For 11 crystals that contain vanadium, the table gives the formation energies as calculated with PBEsol. The calculations were run in GPAW. No calculation is involved in the mean atomic mass, which is obtained from the formula.

```
crystal            formation energy (eV/atom)  mean atomic mass (u)
VCo4Ru5 (P4/mmm)                         0.21                 79.20
VW3 (Cmmm)                              -0.05                150.62
Ta3V3GaGe (R3)                          -0.19                104.75
VNi2Pd3Ge3 (Amm2)                       -0.34                 78.39
Ti2NbVSi4 (Pmm2)                        -0.48                 43.99
TiVIrMo (F-43m)                         -0.52                 96.74
Ta3VS10 (Cm)                            -0.54                 65.31
V2AlC (P6_3/mmc)                        -0.55                 35.22
VSe (Cmcm)                              -0.60                 64.96
TaNbV2O10 (Pm)                          -2.44                 38.27
YVO3 (P6_3/mmc)                         -2.91                 37.57
```

The formation energy ranges from -2.91 eV/atom for YVO3 to 0.21 eV/atom for VCo4Ru5. In this table, a higher formation energy mostly goes along with a higher mean atomic mass. Ta3V3GaGe and VCo4Ru5 are one counterexample. The formation energy of VCo4Ru5 (0.21 eV/atom) is higher than that of Ta3V3GaGe (-0.19 eV/atom), but the mean atomic mass of VCo4Ru5 (79.20 u) is lower than that of Ta3V3GaGe (104.75 u).